Calculated minimum optical phonon frequency, band gap, electronic permittivity and mean nearest-neighbour distance are given for 13 crystals that contain oxygen, using LDA as implemented in VASP.

```
crystal           structure  min. optical phonon at Γ (cm⁻¹)  band gap (eV)  electronic relative permittivity  mean nearest-neighbour distance (Å)
MgO2                   Pa-3                              220           3.98                              3.01                                 1.67
ZrO2               I4_1/amd                              117           3.89                              4.47                                 2.05
ZrO2                 Pca2_1                              129           3.86                              5.51                                 2.06
Ca2TiSnO6              I4/m                             −150           3.30                              4.95                                 2.03
LiGaO2             P6_3/mmc                             −220           2.89                              3.53                                 1.81
YTaO4                 I-4m2                               50           2.53                              4.53                                 2.00
YTaO4                 P-4m2                             −152           2.24                              5.96                                 2.09
SnSiO4                I-4m2                              169           2.12                              3.59                                 1.82
CaTiO3                 P4mm                              130           2.10                              5.68                                 1.96
Ca2ScTaO6            P4/mmm                             −144           1.87                              4.92                                 2.09
SrTiO3     cubic perovskite                               52           1.80                              6.39                                 2.09
Ba2ZrTiO6              P4mm                             −261           1.80                              5.71                                 2.16
NbAlO4                 Cmmm                               58           1.39                              5.14                                 1.92
```

We find the smallest mean nearest-neighbour distance for MgO2, 1.67 Å, and the largest for Ba2ZrTiO6, 2.16 Å. Crystals with a higher electronic permittivity tend to have a larger mean nearest-neighbour distance as well. For CaTiO3 and Ca2ScTaO6, the trend is reversed: 5.68 against 4.92 in electronic permittivity, but 1.96 Å against 2.09 Å in mean nearest-neighbour distance, so the mean nearest-neighbour distance of CaTiO3 is smaller.

As is customary, the phonon frequencies reported here use negative values for imaginary modes. A structure with such modes is not stable in the given form.